**Crystals that contain cobalt: volume per atom, transverse speed of sound and elastic constant C33**

The table below gives the volume per atom, transverse speed of sound and elastic constant C33 of 16 crystals that contain cobalt, calculated with PET-OMat-S in UPET 0.3.1.

\begin{tabular}{lrrrr}
\hline
crystal & structure & volume per atom (Å³) & transverse speed of sound (km/s) & C33 (GPa) \\
\hline
MnCoTe2 & P-3m1 & 19.95 & 1.962 & 78.8 \\
Al6CoAg4Pt & P4/mmm & 15.54 & 1.637 & 108.0 \\
CoAg2Sn2 & P-6m2 & 19.32 & 2.099 & 158.2 \\
Fe4Co3Ni & I4/mmm & 11.47 & 2.300 & 175.4 \\
CoNiPtSi6 & I4mm & 14.05 & 2.575 & 201.3 \\
MnCoNiPt & P4/mmm & 12.55 & 2.721 & 213.0 \\
MnFeCo2Ni2Pt2 & P4/mmm & 12.49 & 2.666 & 217.6 \\
Al3CoNiRh & P4mm & 12.43 & 3.489 & 232.5 \\
Ga3Co2Ir & P4/mmm & 12.78 & 2.483 & 264.2 \\
CoCu & R-3m & 11.31 & 2.796 & 292.2 \\
CrCoSi & P6\_3/mmc & 11.38 & 3.235 & 301.1 \\
FeCoN2 & P-4m2 & 9.51 & 2.789 & 306.4 \\
VCo2Si2 & I4/mmm & 12.51 & 3.200 & 315.9 \\
NbCo6W & P4/mmm & 11.84 & 3.331 & 333.7 \\
CoNi2Pt & R3m & 12.33 & 2.788 & 358.9 \\
Co7NiSi8 & R3 & 10.91 & 4.098 & 373.4 \\
\hline
\end{tabular}

At 4.098 km/s, the transverse speed of sound of Co7NiSi8 is the highest in the table. That of Al6CoAg4Pt, at 1.637 km/s, is the lowest. Crystals with a higher elastic constant C33 tend, on the whole, to have a higher transverse speed of sound as well. For CoNi2Pt and Al3CoNiRh the tendency is reversed. The elastic constant C33 is 358.9 GPa for CoNi2Pt and 232.5 GPa for Al3CoNiRh, while the transverse speed of sound is 2.788 km/s and 3.489 km/s, so that the transverse speed of sound of CoNi2Pt is lower despite its higher elastic constant C33. The mean transverse speed of sound is 3.277 km/s for the 4 crystals that contain silicon, against 2.588 km/s for the rest.